The density, volume per atom and formation energy in this table rest on calculations with PBE+D3 in CP2K and cover 8 crystals that contain phosphorus. The formula gives the mean atomic mass directly. It is not an outcome of the calculations.

| crystal | structure | density (g/cm³) | mean atomic mass (u) | volume per atom (Å³) | formation energy (eV/atom) |
|---|---|---|---|---|---|
| AlBP2 | P1 | 2.60 | 24.93 | 15.9 | −0.305 |
| Zn3P2 | Pn-3m | 4.75 | 51.62 | 18.0 | −0.003 |
| Al3GaAs2P2 | Pm | 3.43 | 45.31 | 21.9 | −0.527 |
| Sn4P3 | R-3m | 5.68 | 81.11 | 23.7 | −0.028 |
| Al3GaSbAs2P | Pm | 3.91 | 56.66 | 24.1 | −0.393 |
| AlInAsP | P3m1 | 4.19 | 61.92 | 24.5 | −0.359 |
| Cd3AsP | P-6m2 | 5.68 | 88.63 | 25.9 | 0.008 |
| Bi4P | I4/mmm | 10.25 | 173.38 | 28.1 | 0.257 |

The mean atomic mass and the volume per atom mostly rise together: a higher mean atomic mass usually comes with a larger volume per atom. One exception involves Zn3P2 and Al3GaAs2P2. The mean atomic mass of Zn3P2 (51.62 u) exceeds that of Al3GaAs2P2 (45.31 u), while its volume per atom (18.0 Å³) is smaller than that of Al3GaAs2P2 (21.9 Å³). The volume per atom ranges from 15.9 Å³ for AlBP2 to 28.1 Å³ for Bi4P.